Calculated volume per atom and density of crystals that contain tin

For 17 crystals that contain tin, the volume per atom and density were calculated with TPSS using VASP, and the results are collected in the table below. The mean atomic mass listed in the table is not a result of the calculations but follows directly from the chemical formula.

```
crystal,structure,volume per atom (Å³),density (g/cm³),mean atomic mass (u)
SiGe2SnO8,Imm2,9.927,5.86,35.00
SnSiO4,P2_1/c,9.938,5.87,35.13
SnC3,P-4m2,10.457,6.14,38.69
Y4Hf2TiSnO14,C2/m,12.737,6.54,50.14
BaSrTiSnO6,Pmm2,13.286,6.09,48.75
ZnSnN2,P3m1,13.946,6.31,53.03
CaGaSnH,P3m1,20.253,4.70,57.38
Zr10AlSnPb6,P-31m,22.503,9.43,127.84
Cd2SnPb2S5,R3m,23.721,6.43,91.82
In2AuSn2,I4mm,24.439,9.02,132.81
BeCdSn2As4,I-42m,25.525,5.36,82.32
Sn2SeS,R-3m,25.961,5.57,87.11
SiGeSn2,P-4m2,28.671,4.90,84.53
Sn2TeS,P4/mmm,28.856,5.71,99.27
SnPbTeSe,R3m,31.080,7.11,133.12
KSn2,cubic Laves,31.953,4.79,92.17
SiSn2Pb,P-4m2,33.178,5.91,118.18
```

Crystals with a higher mean atomic mass tend to have a larger volume per atom as well, although the relation is not strict. Compared with SiGeSn2, Zr10AlSnPb6 has the higher mean atomic mass (127.84 u against 84.53 u) and nevertheless the smaller volume per atom (22.503 Å³ against 28.671 Å³), contrary to the tendency. The same irregularity appears for In2AuSn2 relative to KSn2. Here In2AuSn2 has the higher mean atomic mass of the two, with 132.81 u against 92.17 u, and yet its volume per atom is smaller, amounting to 24.439 Å³ as against 31.953 Å³ for KSn2. Separating the 4 crystals that contain oxygen from the remainder gives mean values of the volume per atom of 11.472 Å³ and 24.657 Å³, respectively. The volume per atom ranges from 9.927 Å³ for SiGe2SnO8 to 33.178 Å³ for SiSn2Pb.